# Table of Fermi velocity and density of states near the Fermi level for crystals of two elements

This table collects calculated Fermi velocity and density of states near the Fermi level for 12 crystals of two elements. The method throughout is AM05, and the program is Elk. Before these calculations, the structures had been relaxed with another method, r2SCAN. Unlike the other columns, the mean atomic mass was not calculated but simply taken from the formula.

| crystal | structure | mean atomic mass (u) | mean Fermi velocity (×10⁵ m/s) | DOS within 0.2 eV of the Fermi level (states/eV per atom) |
|---|---|---|---|---|
| NbMo | CsCl type | 94.4 | 8.4 | 0.580 |
| LaTe | rock salt | 133.3 | 6.0 | 0.748 |
| ScCu2 | I4/mmm | 57.3 | 4.9 | 0.395 |
| HfAg | P4/nmm | 143.2 | 4.6 | 0.535 |
| NbMo | Cmmm | 94.4 | 7.5 | 0.633 |
| ZnCu | CsCl type | 64.5 | 13.4 | 0.247 |
| TiIr3 | Cu3Au type | 156.1 | 4.8 | 0.695 |
| CdTe | NiAs type | 120.0 | 4.4 | 0.266 |
| PdH | rock salt | 53.7 | 7.6 | 0.240 |
| HfS | NiAs type | 105.3 | 5.0 | 0.303 |
| CdCu2 | I4/mmm | 79.8 | 10.9 | 0.290 |
| GaCu2 | I4/mmm | 65.6 | 10.6 | 0.252 |

Of the crystals listed, LaTe has the highest density of states near the Fermi level, at 0.748 states/eV per atom, and PdH has the lowest density of states near the Fermi level, at 0.240 states/eV per atom. The density of states near the Fermi level and the mean atomic mass tend to go together here. Where the density of states near the Fermi level is higher, the mean atomic mass is mostly higher as well. Compare ScCu2 with CdTe: the density of states near the Fermi level of ScCu2 is higher (0.395 states/eV per atom against 0.266 states/eV per atom), while its mean atomic mass is lower (57.3 u against 120.0 u). This runs against the tendency. The same departure from the tendency also appears for NbMo (Cmmm) and HfAg: the density of states near the Fermi level of NbMo (Cmmm) is higher (0.633 states/eV per atom versus 0.535 states/eV per atom), but its mean atomic mass is lower, at 94.4 u compared with 143.2 u. Averaged over the 4 crystals that contain copper, the density of states near the Fermi level is 0.296 states/eV per atom, compared with 0.500 states/eV per atom for the rest.